Take 13 crystals of space group R-3m that contain nitrogen. Their effective hole mass, band gap and volume per atom, as listed below, were obtained from r2SCAN calculations in the unnamed plane-wave code. The mean atomic mass is not a calculated result. It follows directly from the formula.

| crystal | hole mass (mₑ) | band gap (eV) | mean atomic mass (u) | volume per atom (Å³) |
|---|---|---|---|---|
| Y4InN5 | 0.47 | 1.11 | 54 | 14.2 |
| Y3In2N5 | 0.61 | 1.86 | 57 | 13.8 |
| NbAuN2 | 0.12 | 0.37 | 79 | 13.4 |
| YSc4N5 | 0.36 | 0.32 | 34 | 12.0 |
| Sc4InN5 | 0.40 | 0.85 | 36 | 11.6 |
| Sc2AlIn2N5 | 0.65 | 1.84 | 42 | 11.3 |
| Sc3GaN4 | 0.69 | 0.90 | 33 | 10.9 |
| HfGe5N8 | 0.45 | 1.39 | 47 | 10.6 |
| Sc3BN4 | 0.45 | 0.42 | 25 | 9.9 |
| Si5PbN8 | 0.95 | 1.48 | 33 | 9.4 |
| ZrSi5N8 | 0.65 | 2.16 | 25 | 9.2 |
| HfSi5N8 | 0.62 | 2.45 | 31 | 9.2 |
| Si3Ge3N8 | 0.65 | 2.27 | 30 | 9.1 |

HfSi5N8 has the largest band gap here, 2.45 eV. YSc4N5 has the smallest, 0.32 eV. Now compare the effective hole mass with the band gap. Crystals whose effective hole mass is larger mostly have a larger band gap too. This is a tendency, not a strict rule. Not every pair follows this. For Sc3GaN4, the effective hole mass is 0.69 mₑ, above the 0.61 mₑ of Y3In2N5. But the band gap of Sc3GaN4 is 0.90 eV, which is smaller than the 1.86 eV of Y3In2N5. Look at the 4 crystals that contain silicon. On average their band gap is 2.09 eV. For the rest it is 1.01 eV.